## Table of longitudinal speed of sound, elastic constant C12, minimum optical phonon frequency and lattice parameter a for crystals of space group R3

Below are 12 crystals of space group R3. We calculated their longitudinal speed of sound, elastic constant C12, minimum optical phonon frequency and lattice parameter a with rigid-ion Morse, using LAMMPS.

```
crystal    longitudinal speed of sound (km/s)  C12 (GPa)  min. optical phonon at Γ (cm⁻¹)  a (Å)
CaZnSn2O6                                5.98     116.09                              123  5.392
BaTiFe2O6                                6.63     113.46                              118  5.346
ZrTiMn2O6                                6.89     116.33                              163  5.324
ZrMn2GeO6                                7.67     125.12                              125  5.302
Zr2FeCuO6                                6.52     110.82                               79  5.301
ZrTiCo2O6                                6.66     119.77                              142  5.252
ZrTiNi2O6                                7.03     131.65                              158  5.225
Mg2ZrGeO6                                7.51     135.61                              198  5.194
Ti2CoNiO6                                7.41     129.26                              153  5.087
MgTi2NiO6                                7.99     131.07                              181  5.085
Ti2ZnNiO6                                7.38     132.50                              150  5.072
Cr3FeO6                                  8.61     167.00                              229  4.990
```

Of all crystals in the table, Cr3FeO6 has the highest elastic constant C12 (167.00 GPa). Zr2FeCuO6 has the lowest elastic constant C12 (110.82 GPa). Compare the elastic constant C12 and lattice parameter a columns. Mostly, where the elastic constant C12 is higher, the lattice parameter a is smaller. Compare CaZnSn2O6 (elastic constant C12 116.09 GPa, lattice parameter a 5.392 Å) with Zr2FeCuO6 (elastic constant C12 110.82 GPa, lattice parameter a 5.301 Å). CaZnSn2O6 has the higher elastic constant C12, yet the larger lattice parameter a.